**On the density of states near the Fermi level, substitution energy and change in volume per atom of zinc-doped crystals**

The table below lists the density of states near the Fermi level, substitution energy and change in volume per atom of 11 zinc-doped crystals, as they were calculated with PBEsol in VASP.

\begin{tabular}{lrrrrr}
\hline
crystal & crystal structure & defect & DOS within 0.4 eV of the Fermi level (states/eV per atom) & substitution energy (eV) & change in volume (\%) \\
\hline
VAlFe2 & Heusler & Zn-doped, cell of 32 atoms & 0.38 & 1.42 & 1.2 \\
Cu & fcc & Zn-doped, cell of 27 atoms & 0.31 & -0.18 & 0.6 \\
Zr2Cu & I4/mmm & Zn-doped, cell of 27 atoms & 0.73 & -0.08 & 0.6 \\
AlNi6Cu & P4/mmm & Zn-doped, cell of 32 atoms & 1.10 & -0.65 & 0.4 \\
YAl3 & Cu3Au type & Zn-doped, cell of 32 atoms & 0.30 & 0.08 & -0.2 \\
Ru4AsP & P4mm & Zn-doped, cell of 24 atoms & 0.97 & 1.14 & -0.5 \\
CuAu2 & P-3m1 & Zn-doped, cell of 27 atoms & 0.29 & -0.35 & -0.8 \\
LaMg2Al3 & P6/mmm & Zn-doped, cell of 36 atoms & 0.48 & -0.29 & -1.1 \\
CaHgBi & half-Heusler & Zn-doped, cell of 24 atoms & 0.54 & 0.24 & -1.3 \\
In2Au2SnSb & Pmm2 & Zn-doped, cell of 24 atoms & 0.38 & 0.13 & -1.7 \\
Li7Mg & P-6m2 & Zn-doped, cell of 48 atoms & 0.45 & -0.09 & -2.1 \\
\hline
\end{tabular}

The change in volume per atom and the substitution energy did not show any clear connection here.

The defects were neutral, and their energies referred to atoms exchanged with the pure elements.